We begin with a table of 7 films with (001) faces, giving the mean nearest-neighbour distance, maximum atomic spin moment and work function of each as calculated with WC in the program SIESTA 5.4.2.

```
crystal        crystal structure                     film  mean nearest-neighbour distance (Å)  max. spin moment of an atom (μB)  work function (eV)
CrO2(001)               P4_2/mnm                    7.2 Å                                 1.78                             2.618                 5.8
FeCo(001)                   Cmme                    7.9 Å                                 2.38                             2.695                 4.6
NiCu(001)                 P4/nmm                   14.1 Å                                 2.45                             0.411                 4.6
VO2(001)                P4_2/mnm                    4.2 Å                                 1.80                             0.777                 4.6
Mg3Ni2O5(001)                  –  10 Å, Ni at the surface                                 2.07                             1.449                 4.5
NiCu3Pt(001)                   –  13 Å, Ni at the surface                                 2.46                             0.628                 4.0
ZrTiAg(001)                    –  12 Å, Ti at the surface                                 2.86                             1.757                 3.1
```

The largest mean nearest-neighbour distance in the table belongs to ZrTiAg(001), at 2.86 Å, and the smallest to CrO2(001), at 1.78 Å. As a general tendency, where the work function is larger, the mean nearest-neighbour distance is smaller. Compare NiCu(001) with Mg3Ni2O5(001). The work function of NiCu(001) is larger (4.6 eV against 4.5 eV), while its mean nearest-neighbour distance is larger (2.45 Å against 2.07 Å).